Listed here are Young's modulus, longitudinal speed of sound and transverse speed of sound for 8 crystals of space group I-4 that contain arsenic. They were obtained from calculations with UPET at the PET-OMat-S level.

| crystal | Young's modulus (GPa) | longitudinal speed of sound (km/s) | transverse speed of sound (km/s) |
|---|---|---|---|
| BAsO4 | 102.13 | 5.7 | 3.55 |
| Be2SiGeAs4 | 126.68 | 5.7 | 3.46 |
| AlGa4As5 | 96.64 | 4.9 | 2.87 |
| Zn2GeSnAs4 | 81.63 | 4.4 | 2.51 |
| GaInCdSiAs4 | 77.19 | 4.4 | 2.46 |
| VBi2AsO8 | 114.82 | 5.1 | 2.45 |
| LiMnAsO4 | 45.97 | 4.7 | 2.26 |
| Hg2GeSnAs4 | 57.48 | 3.5 | 1.82 |

The highest transverse speed of sound in the table belongs to BAsO4 (3.55 km/s), the lowest to Hg2GeSnAs4 (1.82 km/s). In general, the transverse speed of sound is higher where the longitudinal speed of sound is higher. The relation is a tendency, not a rule. A counterexample is VBi2AsO8 against Zn2GeSnAs4: its longitudinal speed of sound is higher (5.1 km/s against 4.4 km/s), but its transverse speed of sound of 2.45 km/s is lower than the 2.51 km/s of Zn2GeSnAs4.